### Crystals of space group Pm that contain sulfur, band gaps from calculation

The table lists the calculated band gaps of 9 crystals of space group Pm that contain sulfur, obtained with HSE06@PBE in GPAW 26.7.0. The calculations use structures relaxed earlier with r2SCAN+rVV10. Mean atomic mass is fixed by the formula and needs no calculation.

```
crystal       mean atomic mass (u)  band gap (eV)
WMo3Se3S5                    72.41          1.346
Mo4TeSe3S4                   73.05          1.246
WMo3TeSe3S4                  80.37          1.267
Ge2Sn2Se3S                   81.46          1.229
WMo3Te3Se3S2                 96.29          1.117
WSeS                         98.29          1.390
WMo3Te4Se3S                 104.26          1.239
W2TeSe2S                    114.21          1.211
W4Te3Se4S                   122.18          1.271
```

The table shows no clear relation between mean atomic mass and band gap. Crystals that contain tellurium, 6 in number, average a band gap of 1.225 eV, the others 1.322 eV. The largest band gap, 1.390 eV, belongs to WSeS, the smallest, 1.117 eV, to WMo3Te3Se3S2.